The 8 crystals of space group P-4m2 in the table below were treated with HSE06 in the unnamed code, and their calculated longitudinal speed of sound and lattice parameter a are listed. Whether all of these crystals can be prepared is not something the present calculations can decide, and several exist only on paper.

```
crystal	longitudinal speed of sound (km/s)	a (Å)
MgCdTe2	3.48	4.612
Cd2SeO	3.86	4.110
MgCdSe2	4.03	4.285
Zn2SeO	4.94	3.727
MgCdS2	4.97	4.090
Al3CuP2Te2	5.38	4.038
Al3CuP2Se2	6.01	3.892
Al3CuP2S2	7.02	3.809
```

Broadly speaking, the longitudinal speed of sound and the lattice parameter a move in opposite directions: where the former is higher, the latter is usually smaller. This tendency is not without exceptions. Al3CuP2Te2 has a higher longitudinal speed of sound than Zn2SeO (5.38 km/s against 4.94 km/s), yet its lattice parameter a is larger (4.038 Å against 3.727 Å). Crystals that contain phosphorus, of which there are 3, show a mean longitudinal speed of sound of 6.14 km/s, against 4.26 km/s for the rest of the table.